## Computed mean nearest-neighbour distance and surface energy of selected films with (100) faces that contain tungsten

The mean nearest-neighbour distance and surface energy in this table were calculated for 15 films with (100) faces that contain tungsten with PET-OMat-S. The calculations were run in UPET.

```
crystal       crystal structure    film  mean nearest-neighbour distance (Å)  surface energy (J/m²)
Hf3WO8(100)                Cmmm  10.2 Å                               2.0240                  1.250
WMo5(100)                  P2/m  10.8 Å                               2.6069                  3.044
TiWO4(100)                 Imm2   8.0 Å                               1.8628                  0.496
HfWO4(100)               P4/nmm   3.5 Å                               2.0080                  1.140
NbWSi4(100)                Cmmm   9.1 Å                               2.5966                  1.922
TaW(100)                   Cmmm  14.4 Å                               2.7438                  3.287
W2MoSi6(100)               C2/m  15.6 Å                               2.5755                  2.212
WAs2(100)                  C2/m  12.0 Å                               2.5738                  1.095
AlWMo(100)                 I4mm   4.8 Å                               2.5935                  2.787
TiW2(100)                  C2/m   7.8 Å                               2.6338                  2.780
W4Mo(100)                  C2/m   6.4 Å                               2.6087                  3.499
TiWO5(100)               Pmn2_1   5.7 Å                               1.8263                  0.651
Ta4W(100)                  I4/m  10.9 Å                               2.7426                  2.786
WSiGe(100)                 I4mm   4.9 Å                               2.5029                  1.999
RuWN(100)                P4/nmm   7.0 Å                               2.2014                  2.938
```

Taken as a whole, the table shows a tendency for the surface energy to be higher in crystals whose mean nearest-neighbour distance is larger. For NbWSi4(100) (mean nearest-neighbour distance 2.5966 Å, surface energy 1.922 J/m²) and RuWN(100) (mean nearest-neighbour distance 2.2014 Å, surface energy 2.938 J/m²), the tendency fails: the larger mean nearest-neighbour distance belongs to NbWSi4(100), yet its surface energy is lower. A similar mean nearest-neighbour distance does not mean a similar surface energy here: WAs2(100) and AlWMo(100) have mean nearest-neighbour distances of 2.5738 Å and 2.5935 Å, but surface energies of 1.095 J/m² and 2.787 J/m². At 2.7438 Å, the mean nearest-neighbour distance of TaW(100) is the largest listed here. The smallest value, 1.8263 Å, is that of TiWO5(100).